Using HSE06@PBE in GPAW, we obtained the minimum direct gaps of 9 crystals that contain tin. The table shows them. Structural relaxation was done separately, with PBE+D3(BJ). The mean atomic mass follows directly from the composition. It is not computed.

| crystal | mean atomic mass (u) | minimum direct gap (eV) |
|---|---|---|
| Ba2SnPbH8 (P4mm) | 50.7 | 0.6 |
| ZnSnS3 (R3c) | 56.1 | 1.3 |
| Sn2Se3S (P3m1) | 84.4 | 1.5 |
| Hf2PtSnS8 (P2/m) | 77.3 | 1.6 |
| ZrSn2S6 (C2/m) | 57.9 | 1.7 |
| MgSn2O3 (P2_1/m) | 51.6 | 2.0 |
| SnSe2 (Ibam) | 92.2 | 2.1 |
| SnSb2O6 (R3) | 50.9 | 3.1 |
| ZnSnO3 (C2/m) | 46.4 | 3.2 |

Mean atomic mass and minimum direct gap vary without a clear pattern across the table. With similar mean atomic masses of 50.7 u and 51.6 u, Ba2SnPbH8 and MgSn2O3 still differ in minimum direct gap, at 0.6 eV and 2.0 eV. For minimum direct gap, ZnSnO3 stands at the top with 3.2 eV. Ba2SnPbH8 stands at the bottom with 0.6 eV.